The following table gives the distance to the site's neighbours, gap between filled and empty levels and change in volume per atom of 8 point defects in crystals that contain oxygen. The values are results of PBEsol calculations carried out in CP2K 2026.2.

```
crystal,crystal structure,defect,mean distance to neighbours (Å),gap between filled and empty levels (eV),change in volume (%)
Cd2SnO4,Imma,"Bi-doped, cell of 28 atoms",2.2956,0.000,2.92
SiGe3O8,P2/m,12.5% Cl,2.5786,0.000,28.00
Ga2O3,R-3c,25% Zr,2.1421,0.000,14.38
SrBi2O6,P-31m,"S-doped, cell of 27 atoms",2.5644,0.403,2.98
Bi2SeO2,I4/mmm,"Au-doped, cell of 25 atoms",2.5683,0.548,4.85
Ta2O5,Cmmm,12.5% Bi,2.0939,0.756,2.80
HfO2,P4_2/nmc,25% W,2.0445,0.945,-2.82
Sr2GeO4,Ama2,"Ba-doped, cell of 28 atoms",2.5741,3.105,2.17
```

The gap between filled and empty levels and the change in volume per atom broadly run against each other: crystals whose gap between filled and empty levels is larger mostly have a smaller change in volume per atom. A departure from this is found for Au-doped Bi2SeO2 and Bi-doped Cd2SnO4. Although the gap between filled and empty levels of Au-doped Bi2SeO2 is larger (0.548 eV versus 0.000 eV), its change in volume per atom is larger (4.85 % versus 2.92 %).